Comparison of crystals that contain carbon by density and volume per atom

The table lists density and volume per atom for 11 crystals that contain carbon, calculated with PBE in SIESTA. The mean atomic mass is not a calculated result. It follows from the formula.

```
crystal    structure  mean atomic mass (u)  density (g/cm³)  volume per atom (Å³)
Si5GeSnC5         Cm                 32.65            4.118                  13.2
TiVC2           R-3m                 30.71            5.324                   9.6
Ti2AlMoC2     P6_3mc                 40.45            5.359                  12.5
NbV4C5        I4/mmm                 35.67            6.178                   9.6
Mo2SiC          Pmm2                 58.00            7.417                  13.0
GaFe3C         Pm-3m                 49.85            7.656                  10.8
TaNb4C4N        Amm2                 61.46            8.877                  11.5
Pb2C            Imma                142.14            9.265                  25.5
HfC           P6_3mc                 95.25           10.560                  15.0
Ta2NbCN2        Amm2                 82.47           11.603                  11.8
TaNb2W5C6         Pm                 97.00           13.691                  11.8
```

As a rule, where the mean atomic mass is higher, the density is higher too. Compare Pb2C with Ta2NbCN2: the mean atomic mass of Pb2C is higher at 142.14 u (against 82.47 u), but its density of 9.265 g/cm³ is lower than the 11.603 g/cm³ of Ta2NbCN2. Pb2C has the heavier atoms but is still less dense than Ta2NbCN2. Its atoms take up more room, 25.5 Å³ against 11.8 Å³. Density is mean atomic mass over volume per atom, so the larger volume accounts for the difference. Of all entries, TaNb2W5C6 has the highest density, 13.691 g/cm³, and Si5GeSnC5 the lowest, 4.118 g/cm³. Splitting the table gives a mean density of 11.390 g/cm³ for the 3 crystals that contain tantalum and 6.985 g/cm³ for the rest.